Collected here are the density of states near the Fermi level and substitution energy of 8 point defects in crystals that contain antimony. None of the values is taken from experiment, since each was obtained in a PBE calculation with Quantum ESPRESSO 7.5.

```
crystal   crystal structure                                                                defect  DOS within 0.4 eV of the Fermi level (states/eV per atom)  substitution energy (eV)
LaAgPbSb             P4/nmm                                            Au-doped, cell of 32 atoms                                                      0.570                     -0.44
YSb               rock salt                                            La-doped, cell of 32 atoms                                                      0.157                     -0.08
Cu4SbAs                P4mm  Ge-doped, +2.25% biaxial strain in the (001) plane, cell of 24 atoms                                                      0.329                      0.09
MgAgSb               P4/nmm                                            Bi-doped, cell of 24 atoms                                                      0.319                      0.16
AuSb2                  Pa-3                                            As-doped, cell of 24 atoms                                                      0.426                      0.20
MnCoSb         half-Heusler                                            Cu-doped, cell of 24 atoms                                                      0.561                      0.29
TiCuSb             P6_3/mmc                                            Nb-doped, cell of 36 atoms                                                      0.954                      0.64
CaZn2Sb2              P-3m1                                            Bi-doped, cell of 30 atoms                                                      0.155                      3.00
```

No evident connection between the substitution energy and the density of states near the Fermi level can be read from the table. The density of states near the Fermi level of Nb-doped TiCuSb, 0.954 states/eV per atom, is the highest in the set, whereas that of Bi-doped CaZn2Sb2, 0.155 states/eV per atom, is the lowest.